## Crystals of three elements: minimum direct gap, effective hole mass, effective electron mass and volume per atom

Here are 7 crystals of three elements. We calculated their minimum direct gap, effective hole mass, effective electron mass and volume per atom with revPBE, using SIESTA.

```
crystal,structure,minimum direct gap (eV),hole mass (mₑ),electron mass (mₑ),volume per atom (Å³)
Ga2InP3,R3,0.8,0.2,0.08,23.5
ZnRh2O4,spinel,0.9,2.3,0.52,11.7
VTl3Se4,I-43m,1.6,1.1,1.64,32.4
Hf2SN2,P6_3/mmc,2.0,0.4,0.45,14.6
Sc2InN3,P-3m1,2.2,0.4,0.52,12.3
SrTiO3,cubic perovskite,2.2,1.2,0.58,12.4
Hf3SiO8,Immm,2.6,1.8,0.72,11.7
```

Now compare the effective hole mass with the volume per atom. A larger effective hole mass mostly comes with a smaller volume per atom. The trend isn't perfect. Compare VTl3Se4 with Hf2SN2. Effective hole mass: 1.1 mₑ and 0.4 mₑ. Volume per atom: 32.4 Å³ and 14.6 Å³. So VTl3Se4 has the larger effective hole mass, but its volume per atom is larger. Now group them. Crystals that contain oxygen: 3 of them, mean volume per atom 11.9 Å³. All the others: mean volume per atom 20.7 Å³.